# Table of mean nearest-neighbour distance, surface energy and work function for films that contain aluminium

This table holds calculated values of the mean nearest-neighbour distance, surface energy and work function for 10 films that contain aluminium. All calculations used PBE and were run in VASP 6.6.1.

| crystal | crystal structure | film | mean nearest-neighbour distance (Å) | surface energy (J/m²) | work function (eV) |
|---|---|---|---|---|---|
| Al4GaN5(100) | C2/m | 12.6 Å | 1.9395 | 3.84 | 5.090 |
| AlNiCu(010) | Imm2 | 9.8 Å | 2.4784 | 1.82 | 4.381 |
| TiAl3(100) | I4/mmm | 11.5 Å | 2.7176 | 1.80 | 4.341 |
| Al2Cu3(001) | C2/m | 4.3 Å | 2.4930 | 1.40 | 4.418 |
| Al2Ni(010) | P2_1/m | 4.2 Å | 2.5009 | 1.38 | 4.410 |
| TiAl3Ni2(10-10) | P-3m1 | 7.2 Å | 2.4569 | 1.32 | 4.213 |
| Al4Ni(10-11) | R-3m | 7.3 Å | 2.5078 | 1.03 | 4.256 |
| Al3Ag2(001) | C2/m | 10.0 Å | 2.6765 | 0.90 | 4.152 |
| AlB2SbP2(11-20) | P3m1 | 5.4 Å | 2.0311 | 0.82 | 4.807 |
| Al3Ag(111) | Cu3Au type | 18.8 Å | 2.8735 | 0.59 | 4.106 |

- The mean nearest-neighbour distance ranges from 1.9395 Å for Al4GaN5(100) to 2.8735 Å for Al3Ag(111).
- In most cases, the crystal with the larger mean nearest-neighbour distance has the smaller work function.
- Against the tendency, the work function of Al2Ni(010) is larger than that of TiAl3Ni2(10-10) (4.410 eV against 4.213 eV), even though Al2Ni(010) has the larger mean nearest-neighbour distance (2.5009 Å against 2.4569 Å).